## Computed lattice parameter b and mean nearest-neighbour distance of selected crystals of space group Pmmm that contain boron

For 10 crystals of space group Pmmm that contain boron, the lattice parameter b and mean nearest-neighbour distance were calculated with MACE-MPA-0 using MACE 0.3.16, and the results are given below. The mean atomic mass in the table is not a calculated result but follows directly from the formula.

| crystal | mean atomic mass (u) | b (Å) | mean nearest-neighbour distance (Å) |
|---|---|---|---|
| TaInB4 | 57 | 3.78 | 2.0316 |
| HfMoB4 | 53 | 3.37 | 2.0007 |
| AgGeB4 | 37 | 4.09 | 2.0394 |
| VMoB4 | 32 | 3.14 | 1.9312 |
| TaMoB4 | 53 | 3.29 | 1.9865 |
| InGeB4 | 38 | 4.09 | 2.0715 |
| ZnGeB4 | 30 | 3.75 | 2.0114 |
| VAlB4 | 20 | 3.15 | 1.9242 |
| NbMoB4 | 39 | 3.27 | 1.9976 |
| ScTaB4 | 45 | 3.44 | 2.0142 |

Crystals with a larger lattice parameter b mostly have a larger mean nearest-neighbour distance as well. An exception is TaMoB4, whose lattice parameter b of 3.29 Å is larger than that of NbMoB4 (3.27 Å), while its mean nearest-neighbour distance, 1.9865 Å, is smaller than that of NbMoB4, 1.9976 Å. The series VMoB4 3.14 Å, NbMoB4 3.27 Å, TaMoB4 3.29 Å differs in only one element, taken further down the same group each time, and the lattice parameter b increases throughout. Taking the 3 crystals that contain germanium separately, their mean lattice parameter b is 3.98 Å, compared with 3.35 Å for the remaining crystals.